### Calculated energy above the bulk, electron affinity and minimum direct gap of single layers that contain chlorine

These are calculated values, not measured ones: energy above the bulk, electron affinity and minimum direct gap for 10 single layers that contain chlorine, computed with PBE+D3(BJ) using GPAW 26.7.0.

| crystal | energy above the bulk (J/m²) | electron affinity (eV) | minimum direct gap (eV) |
|---|---|---|---|
| YCl3 | 0.155 | 3.360 | 4.984 |
| LiBiCl4 | 0.176 | 4.550 | 3.159 |
| TiCdCl6 | 0.179 | 5.766 | 2.059 |
| Mg2BrCl3 | 0.187 | 2.243 | 5.618 |
| CdHgCl4 | 0.190 | 4.859 | 2.828 |
| AlAgCl4 | 0.210 | 3.204 | 3.347 |
| AlClO | 0.229 | 1.957 | 6.151 |
| Bi2PICl2 | 0.311 | 3.901 | 1.310 |
| In2NCl | 0.338 | 4.558 | 1.016 |
| Re3S4Cl | 0.385 | 5.279 | 1.498 |

The extremes of the electron affinity are TiCdCl6 at 5.766 eV and AlClO at 1.957 eV. There is a tendency for the electron affinity to be smaller where the minimum direct gap is larger. An exception to this is TiCdCl6 compared with In2NCl. Its minimum direct gap is larger (2.059 eV against 1.016 eV), and still its electron affinity (5.766 eV) is larger than that of In2NCl (4.558 eV).